Below you will find 12 crystals with the cubic perovskite structure, each with its lattice parameter a and density of states near the Fermi level as calculated in Quantum ESPRESSO 7.5 with PBEsol.

```json
[
  {"crystal": "NaHgH3", "a (Å)": 3.938, "DOS within 0.2 eV of the Fermi level (states/eV per atom)": 0.11},
  {"crystal": "YCuO3", "a (Å)": 3.735, "DOS within 0.2 eV of the Fermi level (states/eV per atom)": 0.20},
  {"crystal": "CaFeO3", "a (Å)": 3.725, "DOS within 0.2 eV of the Fermi level (states/eV per atom)": 0.21},
  {"crystal": "BaCuF3", "a (Å)": 4.195, "DOS within 0.2 eV of the Fermi level (states/eV per atom)": 0.23},
  {"crystal": "BaNbO3", "a (Å)": 4.079, "DOS within 0.2 eV of the Fermi level (states/eV per atom)": 0.24},
  {"crystal": "SrVO3", "a (Å)": 3.812, "DOS within 0.2 eV of the Fermi level (states/eV per atom)": 0.31},
  {"crystal": "BaWO3", "a (Å)": 4.029, "DOS within 0.2 eV of the Fermi level (states/eV per atom)": 0.33},
  {"crystal": "SrMoO3", "a (Å)": 3.949, "DOS within 0.2 eV of the Fermi level (states/eV per atom)": 0.35},
  {"crystal": "RbBiO3", "a (Å)": 4.266, "DOS within 0.2 eV of the Fermi level (states/eV per atom)": 0.43},
  {"crystal": "NiHgF3", "a (Å)": 4.001, "DOS within 0.2 eV of the Fermi level (states/eV per atom)": 0.52},
  {"crystal": "VPbS3", "a (Å)": 4.596, "DOS within 0.2 eV of the Fermi level (states/eV per atom)": 0.67},
  {"crystal": "CsTiF3", "a (Å)": 4.265, "DOS within 0.2 eV of the Fermi level (states/eV per atom)": 0.68}
]
```

CsTiF3 has the highest density of states near the Fermi level in the table, at 0.68 states/eV per atom. The lowest density of states near the Fermi level belongs to NaHgH3, at 0.11 states/eV per atom. The density of states near the Fermi level and the lattice parameter a mostly move together in this table, with a higher density of states near the Fermi level usually meaning a larger lattice parameter a. Compare SrMoO3 with BaCuF3: the density of states near the Fermi level is 0.35 states/eV per atom for SrMoO3 and 0.23 states/eV per atom for BaCuF3, so SrMoO3 has the higher density of states near the Fermi level. Even so, its lattice parameter a of 3.949 Å is smaller than the 4.195 Å of BaCuF3. Another pair that does not fit is CaFeO3 and NaHgH3. Although CaFeO3 has the higher density of states near the Fermi level, at 0.21 states/eV per atom versus 0.11 states/eV per atom, its lattice parameter a is smaller: 3.725 Å against 3.938 Å for NaHgH3. If you separate out the 3 crystals that contain fluorine, their mean density of states near the Fermi level is 0.48 states/eV per atom, compared with 0.32 states/eV per atom for the rest.